Calculated values: effective hole mass, density, formation energy and minimum direct gap of crystals of space group Cm that contain selenium

We calculated the effective hole mass, density, formation energy and minimum direct gap of 11 crystals of space group Cm that contain selenium with PBEsol in GPAW 26.7.0. The table collects the results.

| crystal | hole mass (mₑ) | density (g/cm³) | formation energy (eV/atom) | minimum direct gap (eV) |
|---|---|---|---|---|
| Zn3Cd3SeS5 | 0.3 | 4.8 | -0.69 | 1.23 |
| Mg3Cd4Te6Se | 0.3 | 5.0 | -0.60 | 1.20 |
| Li2HgSnSe3S | 0.4 | 5.0 | -0.69 | 0.91 |
| AlGaSe3 | 0.7 | 5.0 | -0.62 | 0.95 |
| Ba4Y2ScSbSe10 | 1.8 | 5.4 | -1.71 | 1.15 |
| Ba4Y2ScInSe10 | 0.5 | 5.4 | -1.78 | 1.45 |
| Cd4Se3S | 0.2 | 5.5 | -0.58 | 0.61 |
| MgCd2HgSe4 | 0.2 | 5.7 | -0.64 | 0.55 |
| Zn5Te4Se | 0.2 | 5.7 | -0.45 | 1.12 |
| Mn2CuBiSe4 | 1.2 | 6.1 | -0.20 | 0.72 |
| Zn3HgSe4 | 0.2 | 6.2 | -0.54 | 0.49 |

In the table, the highest density belongs to Zn3HgSe4 (6.2 g/cm³) and the lowest density to Zn3Cd3SeS5 (4.8 g/cm³). As a tendency, a smaller minimum direct gap is found together with a higher density. Compared with Li2HgSnSe3S, Ba4Y2ScSbSe10 has the higher density (5.4 g/cm³ against 5.0 g/cm³), yet its minimum direct gap is larger, at 1.15 eV against 0.91 eV. Averaged over the 3 crystals that contain sulfur, the density is 5.1 g/cm³. The remaining crystals average 5.6 g/cm³.